The following table gives the calculated lattice parameter a and elastic constant C44 of 10 crystals of space group P4/nmm that contain nitrogen. The calculations were carried out with PET-OMAD-S in UPET 0.3.1.

| crystal | a (Å) | C44 (GPa) |
|---|---|---|
| ScInN2 | 3.229 | 120.0 |
| InAlN2 | 3.117 | 138.2 |
| TiTa2N | 3.101 | 77.2 |
| HfTiN2 | 3.095 | 106.6 |
| TaMoN | 3.063 | 143.1 |
| TiMo2N | 3.053 | 98.2 |
| TiV2N | 2.993 | 44.8 |
| TiWN | 2.990 | 89.1 |
| VWN | 2.975 | 115.4 |
| VRuN | 2.803 | 120.1 |

Within this set of crystals, the lattice parameter a shows no evident dependence on the elastic constant C44. The values of the lattice parameter a extend from 2.803 Å, obtained for VRuN, up to 3.229 Å, obtained for ScInN2.